Formation energy and volume per atom across crystals of three elements

We calculated formation energy and volume per atom for 10 crystals of three elements with PET-OMAD-S, using UPET 0.3.1. The table gives the results.

| crystal | structure | formation energy (eV/atom) | volume per atom (Å³) |
|---|---|---|---|
| Y5GaN6 | P-6m2 | -1.45 | 16.0 |
| ScGaN2 | P2/m | -1.10 | 10.3 |
| AlGa2N3 | P6_3mc | -0.90 | 11.1 |
| Ta2GaC | P6_3/mmc | -0.58 | 14.0 |
| MgGeN2 | R3m | -0.49 | 12.0 |
| TaNbMo2 | Heusler | -0.14 | 16.3 |
| Si2Ge3Sn | Cc | 0.04 | 23.3 |
| Si3Ge4Sn | Pmm2 | 0.04 | 22.8 |
| Ta2HgMo | Heusler | 0.26 | 17.4 |
| SiSn2C | P-4m2 | 0.62 | 21.0 |

A larger volume per atom generally goes with a higher formation energy in this set. The trend does not hold for Y5GaN6 and AlGa2N3. With 16.0 Å³ against 11.1 Å³, the volume per atom of Y5GaN6 is larger, while its formation energy, -1.45 eV/atom against -0.90 eV/atom, is lower. Si2Ge3Sn has the largest volume per atom in the table, 23.3 Å³. The smallest volume per atom, 10.3 Å³, belongs to ScGaN2.